The values of distance to the site's neighbours and change in volume per atom shown here for 7 molybdenum-doped crystals that contain sulfur come from r2SCAN calculations carried out in VASP.

| crystal | crystal structure | defect | mean distance to neighbours (Å) | change in volume (%) |
|---|---|---|---|---|
| PbS | rock salt | Mo-doped, cell of 32 atoms | 2.6214 | −2.07 |
| WS3 | ReO3 type | Mo-doped, cell of 32 atoms | 2.3363 | 0.06 |
| ZnS | P6_3mc | Mo-doped, cell of 36 atoms | 2.3549 | 0.49 |
| CdS | zinc blende | Mo-doped, cell of 32 atoms | 2.3562 | −1.00 |
| Hf2S | P6_3/mmc | Mo-doped, cell of 24 atoms | 2.4964 | −1.60 |
| TaAgS3 | Cmcm | Mo-doped, cell of 30 atoms | 2.5422 | −0.85 |
| VCu3S4 | I-42m | Mo-doped, cell of 32 atoms | 2.2504 | 0.74 |

Of all the entries, Mo-doped VCu3S4 comes out with the largest change in volume per atom (0.74 %) and Mo-doped PbS with the smallest change in volume per atom (−2.07 %). The change in volume per atom and the distance to the site's neighbours run roughly against each other in this table, in that a larger change in volume per atom usually comes with a smaller distance to the site's neighbours. Comparing Mo-doped ZnS and Mo-doped WS3 shows an exception. The change in volume per atom is larger for Mo-doped ZnS (0.49 %) than for Mo-doped WS3 (0.06 %). The distance to the site's neighbours, however, is larger for Mo-doped ZnS (2.3549 Å) than for Mo-doped WS3 (2.3363 Å).